Below you will find 8 fluorine-doped crystals that contain oxygen. Their maximum gap near the Fermi level and change in volume per atom were calculated with r2SCAN, and the unnamed code was the program used.

| crystal | crystal structure | defect | max. gap near the Fermi level (eV) | change in volume (%) |
|---|---|---|---|---|
| SiGeO4 | Cmmm | F-doped, cell of 24 atoms | 2.975 | 3.9 |
| MgZn6CdO8 | Cm | F-doped, cell of 32 atoms | 1.205 | 2.0 |
| MgZn3O4 | P3m1 | F-doped, cell of 32 atoms | 1.407 | 1.8 |
| CdSnO3 | R-3 | F-doped, cell of 40 atoms | 1.588 | 1.5 |
| ZrO2 | rutile | F-doped, cell of 24 atoms | 4.246 | 1.2 |
| CrIn2TeO8 | Cmmm | F-doped, cell of 24 atoms | 0.615 | 0.9 |
| Nb2Cu3O8 | P-1 | F-doped, cell of 26 atoms | 1.156 | 0.9 |
| Ta2VO6 | P4_2/mnm | F-doped, cell of 36 atoms | 0.280 | 0.4 |

Next, compare change in volume per atom and maximum gap near the Fermi level. In this table, a larger change in volume per atom usually goes along with a larger maximum gap near the Fermi level. Not every pair follows it. Compare F-doped MgZn6CdO8 and F-doped ZrO2: the change in volume per atom of F-doped MgZn6CdO8 is 2.0 %, that of F-doped ZrO2 is 1.2 %, but for the maximum gap near the Fermi level we find 1.205 eV for F-doped MgZn6CdO8 and 4.246 eV for F-doped ZrO2, so the maximum gap near the Fermi level of F-doped MgZn6CdO8 is smaller.